### Table of mean nearest-neighbour distance and electron affinity for films with (010) faces

I calculated the mean nearest-neighbour distance and electron affinity of 8 films with (010) faces with PBEsol, using VASP, and collected the results in the following table.

| crystal | crystal structure | film | mean nearest-neighbour distance (Å) | electron affinity (eV) |
|---|---|---|---|---|
| Li2TaNbO6(010) | Amm2 | 6.6 Å | 1.8677 | 3.9 |
| Pb3TeSe2(010) | P2_1/m | 8.8 Å | 2.8866 | 3.9 |
| In3SbAsP(010) | Imm2 | 4.4 Å | 2.5839 | 3.8 |
| TiSiO4(010) | Pmc2_1 | 15.3 Å | 1.6555 | 3.4 |
| Sc4AlN5(010) | Immm | 4.4 Å | 2.0958 | 2.9 |
| ZrHfO4(010) | P2_1/m | 5.2 Å | 2.0056 | 2.4 |
| KClO3(010) | – | 11 Å, O at the surface | 1.7388 | 1.6 |
| SrF2(010) | Pnma | 5.7 Å | 2.3553 | 1.2 |

No clear relation between mean nearest-neighbour distance and electron affinity could be seen in this table.